### Change in volume per atom and distance to the site's neighbours across point defects in crystals that contain tellurium

The table lists the change in volume per atom and distance to the site's neighbours of 15 point defects in crystals that contain tellurium. All values were calculated with PBEsol in the unnamed code.

| crystal | crystal structure | defect | change in volume (%) | mean distance to neighbours (Å) |
|---|---|---|---|---|
| Ag2HgGeTe3S | Cm | Cl-doped, cell of 32 atoms | 2.55 | 2.6115 |
| MgZnTe2 | R3m | Al-doped, cell of 32 atoms | 1.33 | 2.7048 |
| Ag2SiTe3 | Cmc2_1 | Hg-doped, cell of 36 atoms | 1.13 | 2.8377 |
| Hg4TeSe3 | P3m1 | In-doped, cell of 32 atoms | 0.71 | 2.7497 |
| InCuTe2 | I-42d | Br-doped, cell of 32 atoms | 0.49 | 2.7531 |
| AgInTe2 | I-42d | Bi-doped, cell of 32 atoms | 0.27 | 2.8388 |
| TlAgTe | Pnma | Bi-doped, cell of 24 atoms | 0.04 | 2.8787 |
| Te | P3_121 | 3.7% Sb | −0.38 | 2.9163 |
| GeSn4Te4Se | Cm | Sb-doped, cell of 30 atoms | −0.41 | 3.1050 |
| Ge2BiSb3Te8 | P1 | Mg-doped, cell of 28 atoms | −0.54 | 3.0006 |
| ThSbTe | P4/nmm | Y-doped, cell of 24 atoms | −0.60 | 3.2183 |
| HgTe | P3_221 | 8.33% Sb, +2.25% biaxial strain in the (0001) plane | −0.61 | 2.7107 |
| ZrTe | WC type | P-doped, cell of 36 atoms | −1.10 | 2.7378 |
| ScTe | NiAs type | 5.56% S, +1% biaxial strain in the (0001) plane | −1.11 | 2.6590 |
| BeTe | zinc blende | P-doped, cell of 54 atoms | −1.48 | 2.1490 |

Knowing the change in volume per atom of a crystal in this table says little about its distance to the site's neighbours. The largest distance to the site's neighbours belongs to Y-doped ThSbTe (3.2183 Å), the smallest distance to the site's neighbours to P-doped BeTe (2.1490 Å).